# Effective hole mass and density, calculated for crystals that contain antimony

We calculated effective hole mass and density for 7 crystals that contain antimony with PBEsol+D3(BJ), running GPAW. The values follow.

| crystal | hole mass (mₑ) | density (g/cm³) |
|---|---|---|
| Cs2AgSbCl6 (Fm-3m) | 0.3 | 4.1 |
| CaMg2Sb2 (P-3m1) | 0.2 | 4.2 |
| GaAlSb2 (P3m1) | 0.1 | 5.1 |
| Al3Sb2As (P3m1) | 0.2 | 4.2 |
| Al3SbAsP (P3m1) | 0.3 | 3.7 |
| Al4SbAsP2 (Amm2) | 0.3 | 3.4 |
| AlSb (wurtzite) | 0.2 | 4.4 |

Effective hole mass and density tend to move in opposite directions in this table. The density is highest for GaAlSb2 and lowest for Al4SbAsP2. Whether every crystal here can actually be made is not shown by calculations of this kind. Some exist only on paper.